### Calculated Fermi velocities of crystals that contain antimony

Elk 10.4.9 calculations with revPBE provided the Fermi velocities of the 6 crystals that contain antimony in the table. Structural relaxation preceded these calculations and was performed with PBEsol. The mean atomic mass is not a result of the calculations. It follows from the chemical formula.

```
crystal,structure,mean atomic mass (u),mean Fermi velocity (×10⁵ m/s)
InSb,Immm,118.29,12.370
AlSb,Cmcm,74.37,8.397
PtSb,NiAs type,158.42,7.652
AlSbP2,P-4m2,52.67,5.041
HfCoSb,half-Heusler,119.73,1.450
ZrCoSb,half-Heusler,90.64,1.302
```

The Fermi velocity ranges from 1.302 ×10⁵ m/s for ZrCoSb to 12.370 ×10⁵ m/s for InSb. The mean atomic mass does not vary in any consistent way with the Fermi velocity among these crystals.